Listed: maximum gap near the Fermi level and maximum atomic spin moment of 11 point defects in crystals that contain oxygen. All values were calculated with LDA in CP2K 2026.2. Prior to these calculations, all structures had been relaxed with HSE06.

\begin{tabular}{lrrrr}
\hline
crystal & crystal structure & defect & max. gap near the Fermi level (eV) & max. spin moment of an atom (μB) \\
\hline
Y2O3 & C2/m & Ge-doped, cell of 45 atoms & 1.82 & 1.258 \\
ZrO2 & Pca2\_1 & Sb-doped, cell of 48 atoms & 1.66 & 0.449 \\
GeO2 & P3\_121 & Fe-doped, cell of 27 atoms & 0.66 & 3.158 \\
SnO2 & Pa-3 & Mn-doped, cell of 48 atoms & 0.94 & 2.963 \\
KZn2BBr2O3 & R32 & As-doped, cell of 36 atoms & 1.66 & 0.659 \\
CaAl2O4 & P2\_1/m & Hg-doped, cell of 56 atoms & 3.01 & 0.249 \\
CdSnO3 & R3c & F interstitial, cell of 41 atoms & 0.32 & 0.545 \\
InAgSe2O8 & C2/m & F-doped, cell of 48 atoms & 1.06 & 0.416 \\
Al2O3 & C2/m & P-doped, cell of 60 atoms & 2.66 & 0.684 \\
ZnGeO3 & Pnma & P-doped, cell of 40 atoms & 0.21 & 0.606 \\
Ti3PbO7 & P2\_1/m & Ag-doped, cell of 44 atoms & 1.53 & 0.366 \\
\hline
\end{tabular}

The largest maximum gap near the Fermi level in the table is found for Hg-doped CaAl2O4 (3.01 eV), the smallest for P-doped ZnGeO3 (0.21 eV). In this set, the maximum gap near the Fermi level and the maximum atomic spin moment appear unrelated.